### Films with (11-20) faces that contain oxygen: calculated electron affinity and ionisation energy

The following table summarizes calculated electron affinity and ionisation energy for 12 films with (11-20) faces that contain oxygen. The calculations employed r2SCAN as implemented in VASP.

| crystal | crystal structure | film | electron affinity (eV) | ionisation energy (eV) |
|---|---|---|---|---|
| BaSrO2(11-20) | P-6m2 | 9.1 Å | 0.878 | 2.18 |
| NaMoO2(11-20) | R-3m | 5.6 Å | 1.966 | 2.06 |
| NaNbO3(11-20) | R3c | 5.5 Å | 2.305 | 6.08 |
| CaZnO2(11-20) | R-3m | 4.8 Å | 2.651 | 4.03 |
| LiTaO3(11-20) | R3c | 10.4 Å | 3.121 | 7.13 |
| MgZnO2(11-20) | R-3m | 6.0 Å | 3.682 | 5.03 |
| MgHfIn2O6(11-20) | P-3m1 | 3.5 Å | 3.830 | 6.38 |
| InGaZnO4(11-20) | R3m | 8.2 Å | 4.343 | 6.22 |
| LiSbO3(11-20) | R-3 | 5.2 Å | 4.759 | 7.27 |
| CaSb2O6(11-20) | P-31m | 8.0 Å | 5.156 | 7.45 |
| CdGeO3(11-20) | R-3c | 7.9 Å | 5.294 | 6.79 |
| PdAs2O6(11-20) | P-31m | 4.9 Å | 5.658 | 7.64 |

- The largest electron affinity in the table, 5.658 eV, belongs to PdAs2O6(11-20), and the smallest, 0.878 eV, to BaSrO2(11-20).
- In general, the electron affinity is larger where the ionisation energy is higher, although the relation is not strict.
- A counterexample is given by LiTaO3(11-20) and InGaZnO4(11-20). With an ionisation energy of 7.13 eV, LiTaO3(11-20) exceeds InGaZnO4(11-20) (6.22 eV) in this respect, but its electron affinity, 3.121 eV, is smaller than the 4.343 eV found for InGaZnO4(11-20).
- Likewise, LiSbO3(11-20) does not follow the trend when compared with CdGeO3(11-20): its ionisation energy is higher (7.27 eV against 6.79 eV), whereas its electron affinity, at 4.759 eV, is smaller than the 5.294 eV of CdGeO3(11-20).